Here we turn to 17 crystals of space group P3m1. Their formation energy and mean nearest-neighbour distance, as calculated with PBE in Quantum ESPRESSO, are listed in the table that follows.

| crystal | formation energy (eV/atom) | mean nearest-neighbour distance (Å) |
|---|---|---|
| TiSi5C6 | -0.212 | 1.9079 |
| VMoN2 | -0.781 | 2.1072 |
| GaIn2N3 | -0.036 | 2.0711 |
| TiNbCN | -0.746 | 2.2078 |
| Zn3HgTe2Se2 | -0.423 | 2.5941 |
| Al3CuIr | -0.585 | 2.4921 |
| CrMoN2 | -0.449 | 2.0487 |
| YInN2 | -0.706 | 2.2078 |
| Na2Li2TeSe3 | -0.798 | 2.7450 |
| NbRuCN | -0.115 | 2.0887 |
| Zn3SeS2 | -0.784 | 2.3725 |
| LaY2ScO6 | -3.382 | 2.2487 |
| HgPbTe2 | -0.180 | 2.9497 |
| LaAgSO | -1.729 | 2.4271 |
| RbNaGeF6 | -2.722 | 2.0005 |
| AlGa2As2N | -0.209 | 2.2067 |
| Al3SbAs2 | -0.350 | 2.5152 |

Of the crystals in the table, GaIn2N3 has the highest formation energy, -0.036 eV/atom, and LaY2ScO6 the lowest, -3.382 eV/atom. For these crystals, knowing the formation energy tells us little about the mean nearest-neighbour distance, since the two are not clearly related here.